**Data for films with (110) faces: density of states near the Fermi level and work function**

Below are 11 films with (110) faces with their density of states near the Fermi level and work function. All values are calculated, with optB88-vdW in CP2K. For the structures I relied on a prior relaxation with PBE.

```
crystal       crystal structure    film  DOS within 0.2 eV of the Fermi level (states/eV per atom)  work function (eV)
LuPtBi(110)        half-Heusler  11.8 Å                                                        0.2               3.958
TiTaC2(110)              P4/mmm  11.0 Å                                                        0.3               4.057
ZrN(110)              rock salt   9.7 Å                                                        0.4               3.093
Ti2CN(110)               P4/mmm  12.9 Å                                                        0.3               3.888
MoSiGe(110)                I4mm  11.6 Å                                                        0.6               4.363
Hf2CuPt(110)             P4/mmm   9.4 Å                                                        0.9               4.301
Ti3Mo4(110)                C2/m   8.5 Å                                                        1.3               4.532
ZrTiSi4(110)               F222   8.6 Å                                                        0.6               4.159
W4Mo(110)                  C2/m  12.7 Å                                                        0.7               4.641
LiGa2Ru(110)            Heusler  10.7 Å                                                        0.5               4.415
Pt3Ir(110)               P4/mmm   5.9 Å                                                        1.6               5.888
```

The density of states near the Fermi level of Pt3Ir(110), 1.6 states/eV per atom, is the highest in the table, and that of LuPtBi(110), 0.2 states/eV per atom, is the lowest. In most pairs of crystals, the one with the higher density of states near the Fermi level also has the larger work function. The tendency does not hold for ZrN(110) and LuPtBi(110). The density of states near the Fermi level of ZrN(110) is higher (0.4 states/eV per atom against 0.2 states/eV per atom), but its work function (3.093 eV) is smaller than that of LuPtBi(110) (3.958 eV).